Volume per atom and density of elemental crystals

The table lists the volume per atom and density of 14 elemental crystals, all calculated with BLYP+D3(BJ) in the unnamed plane-wave code.

\begin{tabular}{lrr}
\hline
crystal & volume per atom (Å³) & density (g/cm³) \\
\hline
Tl (hcp) & 30.4 & 11.15 \\
Sb (I4/mmm) & 27.4 & 7.39 \\
Sn (bcc) & 27.1 & 7.26 \\
Zr (hcp) & 21.8 & 6.95 \\
Hf (hcp) & 21.3 & 13.90 \\
Ta (bcc) & 17.4 & 17.23 \\
Nb (bcc) & 17.1 & 9.01 \\
W (bcc) & 15.7 & 19.42 \\
Pt (hcp) & 15.5 & 20.91 \\
Mo (bcc) & 15.3 & 10.41 \\
Ni (bcc) & 10.6 & 9.17 \\
Ni (hcp) & 10.6 & 9.20 \\
C (R-3m) & 8.8 & 2.26 \\
Be (bcc) & 6.8 & 2.19 \\
\hline
\end{tabular}

Of all entries, Tl has the largest volume per atom, 30.4 Å³, and Be the smallest, 6.8 Å³. Across the table, the density and the volume per atom vary without a clear connection. To obtain density, divide the mean atomic mass by the volume per atom. When these are given in u and Å³, a factor of 1.6605 yields g/cm³.